# Results for crystals of space group Imma that contain zinc: band gap, lattice parameter a and formation energy

For 11 crystals of space group Imma that contain zinc, the band gap, lattice parameter a and formation energy were calculated with PBE, using VASP 6.6.1, and are summarised in the table.

| crystal | band gap (eV) | a (Å) | formation energy (eV/atom) |
|---|---|---|---|
| Mg3ZnO4 | 2.367 | 4.2694 | -2.374 |
| ZrVZn | 0.000 | 4.8802 | -0.099 |
| YZnPb | 0.000 | 5.4665 | -0.245 |
| YZnSn | 0.000 | 5.5069 | -0.431 |
| MgZnSiO4 | 2.959 | 5.7577 | -2.345 |
| TiZnH6 | 0.000 | 5.8698 | 0.189 |
| MgZnGeO4 | 1.837 | 5.9084 | -1.922 |
| ZnAlInO4 | 2.001 | 5.9871 | -2.005 |
| InGaZnO4 | 1.484 | 6.1334 | -1.614 |
| MgZnSnO4 | 0.849 | 6.1514 | -1.847 |
| ZnSiH6 | 1.349 | 6.3567 | 0.186 |

Each step down the group lowers the band gap, as the series MgZnSiO4 2.959 eV, MgZnGeO4 1.837 eV, MgZnSnO4 0.849 eV shows. On the whole, the band gap is smaller where the formation energy is higher, although the tendency is not strict. One departure from this is found for ZnSiH6 compared with YZnSn. The formation energy is higher for ZnSiH6 (0.186 eV/atom against -0.431 eV/atom), but the band gap is larger (1.349 eV against 0.000 eV). Among the 6 crystals that contain oxygen, the band gap averages 1.916 eV, against 0.270 eV among the others. Nearly equal values of the formation energy are found for TiZnH6 and ZnSiH6 (0.189 eV/atom, 0.186 eV/atom), but the band gap is clearly different (0.000 eV against 1.349 eV).

It is known that PBE usually gives smaller band gaps than are measured.